Computed work function and density of states near the Fermi level of selected films that contain titanium

We calculated the work function and density of states near the Fermi level of 7 films that contain titanium with LDA, using VASP. The results are summarized in the table. Before these calculations, all structures were relaxed with PBE.

```
crystal       crystal structure                    film  work function (eV)  DOS within 0.2 eV of the Fermi level (states/eV per atom)
TiAl4(100)                 C2/m                  10.8 Å               4.594                                                       0.57
Ti2O3(0001)                R-3c                   4.7 Å               3.785                                                       0.65
TiWO4(010)                 Cmmm                  10.4 Å               5.111                                                       0.71
TiSi2(001)                    –  9 Å, Ti at the surface               3.950                                                       0.78
TiCo2Hg(110)            Heusler                   6.4 Å               4.881                                                       0.83
Ti2ZnPt(110)               P4mm                   6.8 Å               4.682                                                       1.14
TiMo(100)                  Cmmm                   9.5 Å               3.926                                                       1.35
```

Of all entries, TiAl4(100) shows the lowest density of states near the Fermi level, 0.57 states/eV per atom, while TiMo(100) shows the highest, 1.35 states/eV per atom. The density of states near the Fermi level does not follow the work function in any clear way across this set. Compare TiSi2(001) (work function 3.950 eV, density of states near the Fermi level 0.78 states/eV per atom) with TiMo(100) (work function 3.926 eV, density of states near the Fermi level 1.35 states/eV per atom): the first property is nearly equal, the second is not.